The values in this table come from PBE calculations in GPAW and cover the maximum zone-centre phonon frequency without LO shift, mean nearest-neighbour distance and minimum optical phonon frequency of 15 crystals of space group P3m1.

\begin{tabular}{lrrr}
\hline
crystal & max. phonon at Γ, no LO shift (cm⁻¹) & mean nearest-neighbour distance (Å) & min. optical phonon at Γ (cm⁻¹) \\
\hline
Na3Li3Bi2 & 292.0 & 3.009 & 32 \\
InAuTe2 & 159.9 & 2.788 & 24 \\
GaIn2Sb2As & 232.9 & 2.675 & 32 \\
BaCd2TeC & 388.7 & 2.629 & 60 \\
In3AsP2 & 311.0 & 2.590 & 42 \\
MgCd3Se2S2 & 296.4 & 2.578 & 32 \\
Si2GeSn3 & 358.9 & 2.570 & 43 \\
YGaP2 & 333.6 & 2.490 & 47 \\
AlGa2As3 & 353.8 & 2.490 & 55 \\
Zn3HgSeS3 & 317.0 & 2.406 & 24 \\
CuInS2 & 313.2 & 2.377 & 45 \\
NbVC & 635.0 & 2.097 & 179 \\
MgZnCdO3 & 565.0 & 2.018 & 60 \\
YAlO3 & 756.8 & 1.960 & 127 \\
AlAsN2 & 839.2 & 1.928 & 108 \\
\hline
\end{tabular}

The mean nearest-neighbour distance ranges from 1.928 Å for AlAsN2 to 3.009 Å for Na3Li3Bi2. A higher maximum zone-centre phonon frequency without LO shift tends to go with a smaller mean nearest-neighbour distance in this table.

BaCd2TeC departs from this tendency: its maximum zone-centre phonon frequency without LO shift is higher than that of CuInS2 (388.7 cm⁻¹ against 313.2 cm⁻¹), yet its mean nearest-neighbour distance is larger (2.629 Å against 2.377 Å). A further exception is Si2GeSn3. Compared with Zn3HgSeS3, it shows a higher maximum zone-centre phonon frequency without LO shift (358.9 cm⁻¹ versus 317.0 cm⁻¹) but a mean nearest-neighbour distance that is larger (2.570 Å versus 2.406 Å).